Table of density of states near the Fermi level, density and formation energy for crystals that contain aluminium

The table below lists the density of states near the Fermi level, density and formation energy of 12 crystals that contain aluminium, all calculated with PBEsol in SIESTA.

| crystal | structure | DOS within 0.2 eV of the Fermi level (states/eV per atom) | density (g/cm³) | formation energy (eV/atom) |
|---|---|---|---|---|
| AlCoCu | half-Heusler | 0.90 | 6.0 | 0.30 |
| AlIn | P4/mmm | 0.42 | 5.5 | 0.15 |
| Al2Cu3Ag3 | Pm | 0.27 | 8.3 | -0.08 |
| SrMg2Al2 | Cm | 0.42 | 2.5 | -0.11 |
| Al5Co | P2/m | 0.38 | 3.7 | -0.13 |
| Al2In2BiAs3 | R3m | 0.11 | 5.3 | -0.16 |
| Al3CoCu3 | Imm2 | 0.40 | 6.3 | -0.21 |
| NbAlC | P4/nmm | 0.45 | 5.6 | -0.30 |
| SrAl2H2 | P-3m1 | 0.06 | 3.0 | -0.40 |
| Al3Co2Ag | P4/mmm | 0.53 | 6.6 | -0.42 |
| LaAl2 | cubic Laves | 0.65 | 4.9 | -0.49 |
| Al5CoNi4 | P4/mmm | 0.48 | 6.1 | -0.64 |

The density of states near the Fermi level and the density do not appear to be related in any clear way for these crystals.